**Results for crystals that contain phosphorus: formation energy, density, volume per atom and band gap**

Using VASP 6.6.1 at the HSE06 level, we calculated the formation energy, density, volume per atom and band gap of 10 crystals that contain phosphorus. The table summarizes the results.

\begin{tabular}{lrrrr}
\hline
crystal & formation energy (eV/atom) & density (g/cm³) & volume per atom (Å³) & band gap (eV) \\
\hline
Zn2AlPN4 (I-4) & -0.811 & 4.9 & 10.38 & 4.421 \\
Al3GaIn6P10 (C2) & -0.446 & 4.1 & 23.44 & 2.052 \\
In3As2P (I-4m2) & -0.351 & 5.3 & 27.47 & 0.700 \\
ZnSiAsP (P-4) & -0.327 & 4.1 & 20.27 & 1.899 \\
Ga4Sb3P (P-43m) & -0.262 & 5.3 & 26.56 & 0.553 \\
ZnSnAsP (I2\_12\_12\_1) & -0.257 & 5.0 & 24.04 & 1.179 \\
CaMgPb2P4 (P222\_1) & -0.204 & 4.4 & 28.46 & 1.196 \\
Cd4SiGe3As4P4 (P1) & -0.171 & 4.9 & 23.51 & 1.298 \\
GaBAsP (Pmm2) & -0.162 & 4.6 & 16.70 & 0.863 \\
ZnPCN (Fdd2) & 0.193 & 2.7 & 18.63 & 2.642 \\
\hline
\end{tabular}

Crystals with a larger band gap tend to have a lower density. Zn2AlPN4 departs from this trend: its band gap of 4.421 eV exceeds the 1.899 eV of ZnSiAsP, yet its density of 4.9 g/cm³ is higher than the 4.1 g/cm³ of ZnSiAsP.